## Mean nearest-neighbour distance and surface energy of films with (001) faces that contain nitrogen

The table below lists the mean nearest-neighbour distance and surface energy of 15 films with (001) faces that contain nitrogen, calculated with PET-MAD-S 1.6 in UPET.

| crystal | crystal structure | film | mean nearest-neighbour distance (Å) | surface energy (J/m²) |
|---|---|---|---|---|
| HfTi4N5(001) | Immm | 22.9 Å | 2.093 | 3.03 |
| Ti3CN2(001) | Immm | 13.6 Å | 2.080 | 3.01 |
| Hf2TiN3(001) | Immm | 14.2 Å | 2.163 | 3.00 |
| Sc2InN3(001) | Immm | 14.4 Å | 2.183 | 2.87 |
| Si2GeN4(001) | P2_1/m | 13.6 Å | 1.721 | 2.45 |
| Zr2N2O(001) | Pnma | 4.2 Å | 1.967 | 2.45 |
| TaNb2CN2(001) | Immm | 4.7 Å | 2.141 | 2.05 |
| Hf3C2N(001) | I4/mmm | 13.7 Å | 2.230 | 1.93 |
| YWN3(001) | C2/c | 11.6 Å | 1.925 | 1.78 |
| ScAlN2(001) | I4_1/amd | 6.3 Å | 2.045 | 1.68 |
| HfNF(001) | P-1 | 15.9 Å | 2.080 | 1.34 |
| TiN(001) | rock salt | 12.8 Å | 2.073 | 1.31 |
| YSc4N5(001) | I4/m | 4.6 Å | 2.138 | 1.20 |
| YN(001) | rock salt | 12.3 Å | 2.376 | 1.16 |
| YInN2(001) | I4_1/amd | 11.6 Å | 2.306 | 1.15 |

Among these crystals, HfTi4N5(001) has the highest surface energy, at 3.03 J/m², and YInN2(001) the lowest, at 1.15 J/m². No clear connection between the mean nearest-neighbour distance and the surface energy can be seen among these crystals.